### Crystals that contain niobium: densities of states near the Fermi level

This entry holds the densities of states near the Fermi level of 8 crystals that contain niobium, as calculated with rSCAN in VASP 6.6.1. Unlike the other columns, the mean atomic mass is taken from the formula rather than calculated.

| crystal | structure | mean atomic mass (u) | DOS within 0.2 eV of the Fermi level (states/eV per atom) |
|---|---|---|---|
| Ti3Nb2N5 | R-3m | 39.94 | 0.4 |
| TiNb2N3 | I4/mmm | 45.95 | 0.5 |
| TaNb3N4 | Pmmm | 64.46 | 0.4 |
| Ta2NbAl6 | C222 | 68.52 | 0.6 |
| NbV | CsCl type | 71.92 | 1.3 |
| Nb6AlSb | Pm-3 | 88.27 | 1.3 |
| NbMo | Cmmm | 94.43 | 0.6 |
| NbRu | CsCl type | 96.99 | 1.5 |

In most pairs of crystals, the one with the higher density of states near the Fermi level also has the higher mean atomic mass. Compare NbV and NbMo: density of states near the Fermi level 1.3 states/eV per atom and 0.6 states/eV per atom, mean atomic mass 71.92 u and 94.43 u. Here the crystal with the higher density of states near the Fermi level has the lower mean atomic mass, against the trend. For the 3 entries that contain nitrogen, the mean density of states near the Fermi level is 0.4 states/eV per atom. The remaining entries give 1.1 states/eV per atom.